Calculations with r2SCAN in the unnamed plane-wave code gave the maximum atomic spin moment and density of states near the Fermi level shown below for 13 point defects in crystals that contain nickel. Structures: relaxed in advance with PBEsol, not with the method used for these values.

\begin{tabular}{lrrrr}
\hline
crystal & crystal structure & defect & max. spin moment of an atom (μB) & DOS within 0.4 eV of the Fermi level (states/eV per atom) \\
\hline
MnInNi2 & Heusler & In vacancy, cell of 31 atoms & 3.932 & 0.554 \\
MnFe3Ni12 & P4/mmm & 8.33\% Co & 3.368 & 0.569 \\
Fe7Co4Ni3 & P4/mmm & 14.3\% Zn & 3.112 & 0.658 \\
ZnFe2Ni3 & P4/mmm & 8.33\% Pt & 2.974 & 0.548 \\
Fe4CoNi2Pt & P4/mmm & B-doped, cell of 32 atoms & 2.947 & 0.667 \\
Fe3Ni4 & R-3m & 16.7\% Ga & 2.882 & 0.826 \\
FeCoNi & I4mm & Al-doped, cell of 27 atoms & 2.860 & 0.721 \\
MnFe2NiB2 & Fmm2 & Co-doped, cell of 36 atoms & 2.624 & 0.505 \\
CoNiB & Ima2 & O interstitial, cell of 25 atoms & 1.105 & 0.648 \\
CoNi2RuGe4 & Pm & Co vacancy (site 2 of 2), cell of 31 atoms & 0.885 & 0.335 \\
CdNi2O4 & I4\_1/a & Li-doped, cell of 28 atoms & 0.814 & 0.216 \\
HfCoNiSi2 & C2/m & Zn-doped, cell of 30 atoms & 0.773 & 0.433 \\
Ni & hcp & 6.25\% Cu & 0.772 & 1.364 \\
\hline
\end{tabular}

- The data give no clear link between the maximum atomic spin moment and the density of states near the Fermi level.
- The density of states near the Fermi level ranges from 0.216 states/eV per atom for Li-doped CdNi2O4 to 1.364 states/eV per atom for Ni with 6.25% Cu.
- With a maximum atomic spin moment of 0.773 μB for Zn-doped HfCoNiSi2 and 0.772 μB for Ni with 6.25% Cu, the two are almost equal in maximum atomic spin moment. Their density of states near the Fermi level, at 0.433 states/eV per atom and 1.364 states/eV per atom, is not.